Calculated mean nearest-neighbour distance, minimum direct gap and electron affinity of films that contain potassium

This table collects mean nearest-neighbour distance, minimum direct gap and electron affinity for 18 films that contain potassium, each calculated with PBE in the unnamed plane-wave code.

```
crystal              crystal structure                     film  mean nearest-neighbour distance (Å)  minimum direct gap (eV)  electron affinity (eV)
KCaCO3F(11-20)                   P-6m2                   10.3 Å                               1.7844                     3.96                   1.714
KAlF4(100)                       I-4m2                   11.0 Å                               1.8774                     6.18                   2.669
KBrO3(11-20)                       R3m                   12.1 Å                               1.9062                     4.30                   2.244
K2PtC2(11-20)                    P-3m1                   10.4 Å                               2.0465                     0.66                   1.632
KLaHf2O6(100)                     Imm2                   11.7 Å                               2.1361                     3.77                   2.159
KNaY2F8(11-20)                       –   8 Å, Na at the surface                               2.2358                     6.48                   1.507
KYF4(11-20)                          –    8 Å, K at the surface                               2.2628                     6.40                   1.230
RbKY2F8(11-20)                       –   8 Å, Rb at the surface                               2.2749                     6.40                   1.144
CsKY2F8(11-20)                       –   8 Å, Cs at the surface                               2.2851                     6.40                   1.001
K6Au6Ge3Te4Se8(010)                  –  10 Å, Te at the surface                               2.6571                     1.34                   3.725
KBiS2(10-10)                      R-3m                    4.8 Å                               2.6833                     0.52                   3.555
KSbSe2(001)                       P2/c                   18.8 Å                               2.7615                     1.24                   3.620
K4ZnP2(11-20)                     R-3m                    8.5 Å                               2.7804                     0.27                   2.500
KYS2(11-20)                       R-3m                   10.1 Å                               2.7946                     2.05                   2.407
K2SiPbTe4(010)                    C2/m                    8.4 Å                               2.8826                     1.27                   3.223
K3Na2Cl5(110)                        –  11 Å, Na at the surface                               2.9529                     3.90                   2.417
KCl(110)                             –   11 Å, K at the surface                               3.1099                     4.29                   1.480
RbKCl2(110)                     P4/mmm                    9.8 Å                               3.2178                     4.74                   1.316
```

As a rule, the entries with a larger electron affinity are those with a smaller minimum direct gap. Compare KAlF4(100) with K2PtC2(11-20). KAlF4(100) has the larger electron affinity, 2.669 eV against 1.632 eV, and still its minimum direct gap of 6.18 eV is larger than the 0.66 eV of K2PtC2(11-20). K6Au6Ge3Te4Se8(010) and K4ZnP2(11-20) are another exception. K6Au6Ge3Te4Se8(010) has the larger electron affinity (3.725 eV against 2.500 eV), yet its minimum direct gap is larger, at 1.34 eV compared with 0.27 eV. For the 5 entries that contain yttrium, the mean electron affinity comes to 1.458 eV, while the rest come to 2.481 eV.